### Calculated minimum direct gaps of crystals that contain indium

Listed in the table are the minimum direct gaps of 17 crystals that contain indium, computed with r2SCAN using the VASP code. The structures themselves come from an earlier relaxation with LDA, not from the method used for the properties. The mean atomic mass in the table is not a calculated result. It follows directly from the chemical formula.

| crystal | minimum direct gap (eV) | mean atomic mass (u) |
|---|---|---|
| Al2InN3 (P3m1) | 1.701 | 35.1 |
| YSc3InN5 (Cm) | 1.661 | 40.9 |
| Sc2InN3 (P3m1) | 2.226 | 41.1 |
| Sc2AlIn3N6 (C2/m) | 3.168 | 45.4 |
| ScInN2 (Pna2_1) | 2.748 | 46.9 |
| GaInCu2O4 (P2/m) | 1.109 | 47.0 |
| AlGa2InS6 (R3) | 1.875 | 47.4 |
| GaIn3O6 (R3) | 2.306 | 51.0 |
| La2Sc2InN5 (C2/m) | 1.289 | 55.3 |
| GaInP2 (P3m1) | 1.120 | 61.6 |
| Ga3InAs2P2 (Amm2) | 1.112 | 67.0 |
| GaIn2AsP2 (Imm2) | 1.194 | 72.7 |
| AlInSe3 (P6_3/mmc) | 0.535 | 75.7 |
| Ga2In2As3P (R3m) | 0.347 | 78.1 |
| Al2InBSb4 (Pm) | 0.269 | 83.3 |
| InAs (zinc blende) | 0.301 | 94.9 |
| In2CdTe4 (I-4) | 1.385 | 121.8 |

The minimum direct gap is largest for Sc2AlIn3N6 (3.168 eV) and smallest for Al2InBSb4 (0.269 eV). As a rule, though not without exceptions, the crystals whose mean atomic mass is higher have a smaller minimum direct gap. Look at In2CdTe4 and GaInCu2O4 to see that the rule is not strict: In2CdTe4 has a higher mean atomic mass (121.8 u against 47.0 u), but a larger minimum direct gap (1.385 eV against 1.109 eV). If we separate out the 5 crystals that contain scandium, their minimum direct gap averages 2.218 eV, against 1.105 eV for the others.